### Substitution energy, distance to the site's neighbours, maximum atomic spin moment and maximum gap near the Fermi level for point defects in crystals that contain zinc

The table lists substitution energy, distance to the site's neighbours, maximum atomic spin moment and maximum gap near the Fermi level for 13 point defects in crystals that contain zinc, calculated with r2SCAN in the unnamed plane-wave code.

```
crystal    crystal structure                                                               defect  substitution energy (eV)  mean distance to neighbours (Å)  max. spin moment of an atom (μB)  max. gap near the Fermi level (eV)
ZnTe                wurtzite                                           Ta-doped, cell of 36 atoms                       3.5                           2.7359                              1.65                                 0.7
Zn3HgS4                P-4m2  Sb-doped, +1.2% biaxial strain in the (001) plane, cell of 32 atoms                       2.2                           2.7275                              0.23                                 1.3
ZnCu2GeS4             Pmn2_1                                           Cl-doped, cell of 32 atoms                       0.6                           2.5331                              0.20                                 0.4
MgZnSe2                 P3m1                                           As-doped, cell of 36 atoms                       2.6                           2.4920                              0.20                                 1.9
ZnS                   P6_3mc                                           Cr-doped, cell of 32 atoms                       1.1                           2.3808                              3.48                                 1.1
Cu2ZnSnS4              I-42m                                            W-doped, cell of 40 atoms                       1.0                           2.3140                              1.11                                 0.2
ZnWO4                   P2/c                                            P-doped, cell of 24 atoms                       6.2                           2.2523                              0.32                                 1.2
CaZnO2                  P3m1                                           Ag-doped, cell of 48 atoms                       6.5                           2.2318                              0.30                                 1.5
TiZnO3                   R3c                                           In-doped, cell of 40 atoms                       1.2                           2.1675                              0.13                                 3.2
MgZn4O5               I4/mmm                                           Cu-doped, cell of 50 atoms                       2.1                           2.1324                              0.66                                 0.7
ZnSiN2                 I-42d                                           Li-doped, cell of 32 atoms                       1.1                           2.0726                              0.14                                 3.8
ZnCN2                  I-42d                                           Se-doped, cell of 32 atoms                       2.5                           1.9208                              0.17                                 1.3
ZnGeN2                Pna2_1                                            V-doped, cell of 32 atoms                      -1.2                           1.8817                              0.82                                 1.7
```

- The substitution energy is highest for Ag-doped CaZnO2, at 6.5 eV, and lowest for V-doped ZnGeN2, at -1.2 eV.
- Here the distance to the site's neighbours says little about the substitution energy.
- 4 crystals here contain oxygen. Their substitution energy averages 4.0 eV, against 1.5 eV for the others.

The defects are neutral. Their energies refer to atoms exchanged with the pure elements.